The minimum direct gaps tabulated here were calculated for 10 crystals that contain iodine. The calculations used HSE06@PBE and were run in GPAW. The geometries used here are not relaxed with the same method as the properties. They come from an earlier relaxation with r2SCAN+D3(BJ). The mean atomic mass is not a calculated result but follows directly from the chemical formula.

| crystal | mean atomic mass (u) | minimum direct gap (eV) |
|---|---|---|
| TeI (Aea2) | 127.25 | 1.73 |
| InI3 (P2_1/c) | 123.88 | 3.03 |
| Hg2ICl (I4mm) | 140.88 | 3.33 |
| BiIO (P4/nmm) | 117.29 | 2.61 |
| ZrI4 (P2/c) | 119.76 | 2.96 |
| BaI2 (CdI2 type) | 130.38 | 4.79 |
| MgI2 (CdI2 type) | 92.70 | 4.72 |
| Mg3ICl5 (P31m) | 41.90 | 5.95 |
| SeI (Aea2) | 102.94 | 2.08 |
| SI (Aea2) | 79.48 | 2.40 |

The minimum direct gap ranges from 1.73 eV for TeI up to 5.95 eV for Mg3ICl5. There is no evident trend linking the mean atomic mass to the minimum direct gap across these entries. In the series SI 2.40 eV, SeI 2.08 eV, TeI 1.73 eV, where one element is swapped for the next one down its group, every step brings a drop in the minimum direct gap.